## Computed maximum shift of a host atom, defect formation energy and outward shift of the neighbours for a set of arsenic vacancies in crystals that contain arsenic

Listed below are 9 arsenic vacancies in crystals that contain arsenic with their maximum shift of a host atom, defect formation energy and outward shift of the neighbours, calculated in VASP at the PBEsol level.

```
crystal     crystal structure                                      defect  max. shift of a host atom (Å)  defect formation energy (eV)  mean outward shift of neighbours (Å)
Ga4SbAs2P                Pmm2  As vacancy (site 2 of 2), cell of 31 atoms                           0.77                         2.954                                 -0.50
AlGaSbAs                   Pm  As vacancy (site 2 of 2), cell of 31 atoms                           1.27                         3.101                                 -0.18
Ga4As3P                 P-43m                As vacancy, cell of 31 atoms                           0.29                         3.258                                 -0.27
Ga3B4As7                  R3m  As vacancy (site 5 of 7), cell of 41 atoms                           0.53                         1.184                                 -0.37
AlGaInAs3                  Pm  As vacancy (site 2 of 6), cell of 23 atoms                           0.87                         2.925                                 -0.17
Ga3In2As4P                R3m  As vacancy (site 4 of 4), cell of 29 atoms                           0.65                         2.874                                 -0.23
AlGa6As7                  R3m  As vacancy (site 6 of 7), cell of 41 atoms                           0.56                         3.100                                 -0.27
NbSiAs                 P4/nmm                As vacancy, cell of 23 atoms                           0.05                         2.910                                 -0.01
Al5In2As7               I-4m2  As vacancy (site 2 of 4), cell of 27 atoms                           1.13                         2.776                                 -0.18
```

The defect formation energy is highest for the As vacancy in Ga4As3P, at 3.258 eV, and lowest for the As vacancy in Ga3B4As7, at 1.184 eV. Ordering the crystals by outward shift of the neighbours gives no recognisable order in the defect formation energy.